# Crystals that contain strontium: mean nearest-neighbour distance and formation energy

Here we look at 13 crystals that contain strontium. Their mean nearest-neighbour distance and formation energy were calculated with r2SCAN in the unnamed code and are given in the table.

```
crystal                    mean nearest-neighbour distance (Å)  formation energy (eV/atom)
Sr2Au2AsP (P-6m2)                                       2.8009                       -1.05
BaSrO2 (P-3m1)                                          2.6456                       -2.80
SrZn2Cu3 (P6/mmm)                                       2.6262                       -0.14
Sr2CaMgCu4As4 (C2/m)                                    2.6256                       -0.80
Ba3SrZr2Sn2O12 (I4mm)                                   2.2303                       -3.03
Sr2TaBiO6 (P4/mmm)                                      2.2290                       -2.50
Sr2NbBiO6 (P4/mmm)                                      2.2263                       -2.46
SrTaO3 (cubic perovskite)                               2.1825                       -3.12
BaSrNb6O12 (R3m)                                        2.1236                       -2.41
Sr2GaSbO6 (I4/m)                                        2.1027                       -2.47
Sr2TiSnO6 (Pmm2)                                        2.0991                       -2.95
Sr2CdWO6 (Pmmn)                                         2.0877                       -2.57
SrCu2N2 (P2/m)                                          2.0372                        0.14
```

Sorting by mean nearest-neighbour distance leaves the formation energy without a clear pattern. The mean nearest-neighbour distance is almost identical for BaSrO2 and SrZn2Cu3, 2.6456 Å against 2.6262 Å, yet their formation energies differ clearly, -2.80 eV/atom against -0.14 eV/atom.